Each row is one of 9 crystals that contain germanium. The columns hold the linear thermal expansion coefficient at 300 K and longitudinal speed of sound. We calculated them in VASP with PBEsol.

```
crystal	structure	linear thermal expansion at 300 K (×10⁻⁶/K)	longitudinal speed of sound (km/s)
GeSiC2	P-4m2	2.8	9.57
Mg8GePb3	Pm-3m	18.1	3.98
Sr2Ge	Pnma	17.8	3.53
Li4Al4SiGe3	P-43m	12.8	6.57
SiGe	P3m1	4.0	6.31
SiGe3O8	Immm	5.3	8.76
Si7Ge	Amm2	2.7	7.90
Si4Ge3C	P-43m	3.7	6.86
Ge5Sn3	P-43m	5.8	4.26
```

Mg8GePb3 has the largest linear thermal expansion coefficient at 300 K in the table, at 18.1 ×10⁻⁶/K. Si7Ge has the smallest linear thermal expansion coefficient at 300 K, at 2.7 ×10⁻⁶/K. Crystals with a larger linear thermal expansion coefficient at 300 K tend to have a lower longitudinal speed of sound. Take SiGe3O8 and Si4Ge3C. The linear thermal expansion coefficient at 300 K of SiGe3O8 is larger, 5.3 ×10⁻⁶/K against 3.7 ×10⁻⁶/K. But its longitudinal speed of sound is higher, 8.76 km/s against 6.86 km/s. The 6 crystals that contain silicon have a mean linear thermal expansion coefficient at 300 K of 5.2 ×10⁻⁶/K. For the others the mean is 13.9 ×10⁻⁶/K.